The table below lists minimum direct gaps for 7 crystals of three elements, calculated with WC in FLEUR. Before these calculations, all structures were relaxed with PBE. The mean atomic mass is fixed by the formula and is not an output of the calculations.

```
crystal            mean atomic mass (u)  minimum direct gap (eV)
PbZrO3 (Amm2)                     69.28                    2.828
Ba2ZrO4 (I4/mmm)                  61.41                    3.167
Na2HCl (P4/mbm)                   20.61                    3.243
BePdF6 (R-3)                      28.68                    1.517
LaInO3 (Pnma)                     60.35                    2.630
Na3Ag2Cl5 (C2/m)                  46.20                    2.548
Li4AgCl5 (I4/mmm)                 31.29                    3.663
```

- The minimum direct gap is largest for Li4AgCl5, with 3.663 eV, and smallest for BePdF6, with 1.517 eV.
- Across these crystals, the mean atomic mass does not follow the minimum direct gap in any obvious way.
- The 3 crystals that contain chlorine have a mean minimum direct gap of 3.151 eV, the others one of 2.535 eV.